## Crystals with the Heusler structure: elastic constant C11 and volume per atom

Below you'll find elastic constant C11 and volume per atom for 10 crystals with the Heusler structure. These are calculated values (PBE, run in VASP 6.6.1).

| crystal | C11 (GPa) | volume per atom (Å³) |
|---|---|---|
| Li2InPb | 42.37 | 21.2 |
| Li2AgAu | 55.45 | 15.5 |
| ZnAg2Ge | 69.57 | 17.6 |
| Li2LaPb | 77.49 | 22.6 |
| LuMgZn2 | 93.43 | 19.1 |
| Zn2AgAu | 111.11 | 16.1 |
| LiIn2Ru | 121.54 | 17.3 |
| ZrAlCu2 | 167.85 | 15.3 |
| CuRh2Sn | 224.92 | 15.0 |
| TiNbRu2 | 297.02 | 15.3 |

There is a general tendency for the volume per atom to be smaller where the elastic constant C11 is higher, with some exceptions. One exception is LuMgZn2 compared with Li2AgAu: the elastic constant C11 of LuMgZn2 is higher (93.43 GPa against 55.45 GPa), but its volume per atom is larger, at 19.1 Å³ against 15.5 Å³. The highest elastic constant C11 here belongs to TiNbRu2, at 297.02 GPa. The lowest elastic constant C11 belongs to Li2InPb, at 42.37 GPa.